Films that contain silicon and their work function, density of states near the Fermi level, surface energy and mean nearest-neighbour distance

We consider 15 films that contain silicon. Their work function, density of states near the Fermi level, surface energy and mean nearest-neighbour distance were calculated with GPAW 26.7.0 at the PBEsol level and are listed below.

```
crystal	crystal structure	film	work function (eV)	DOS within 0.2 eV of the Fermi level (states/eV per atom)	surface energy (J/m²)	mean nearest-neighbour distance (Å)
MoSi2C3(010)	Imm2	9.6 Å	5.24	0.35	1.7	1.84
CoNiSi4(110)	I4_1/amd	7.6 Å	5.05	0.38	1.8	2.30
MoSiGe(100)	Pnma	6.2 Å	4.94	0.58	2.3	2.51
CoWSi(100)	Pnma	9.0 Å	4.89	0.93	3.6	2.33
Si2GeC(11-20)	R3m	5.0 Å	4.89	0.30	0.8	2.00
Fe2SiGe(010)	Pmn2_1	11.0 Å	4.82	0.71	2.2	2.35
Si3C(11-20)	R3m	6.7 Å	4.81	0.34	1.1	1.99
TaSiAs(100)	P4/nmm	8.7 Å	4.64	0.48	2.1	2.57
NiSi2(111)	fluorite	15.6 Å	4.62	0.33	1.2	2.32
Si3Ge4C(010)	Cm	7.5 Å	4.55	0.13	0.9	2.16
WSi2(001)	I4/mmm	15.6 Å	4.49	0.36	2.8	2.57
HfMoSi(001)	Pnma	16.3 Å	4.33	0.52	2.7	2.57
TaSiC2(11-20)	R3m	8.0 Å	4.18	0.23	2.1	1.91
ZrTiSi2(100)	Pmn2_1	5.6 Å	3.93	0.55	2.1	2.49
YAlSi(100)	Cmcm	8.0 Å	3.58	0.48	1.4	2.69
```

On the whole, the crystals with the higher density of states near the Fermi level are also those with the higher surface energy. Not every pair follows this pattern. For ZrTiSi2(100) the density of states near the Fermi level is 0.55 states/eV per atom and for WSi2(001) it is 0.36 states/eV per atom, so ZrTiSi2(100) has the higher density of states near the Fermi level, yet the surface energy of ZrTiSi2(100), 2.1 J/m², is lower than the 2.8 J/m² of WSi2(001).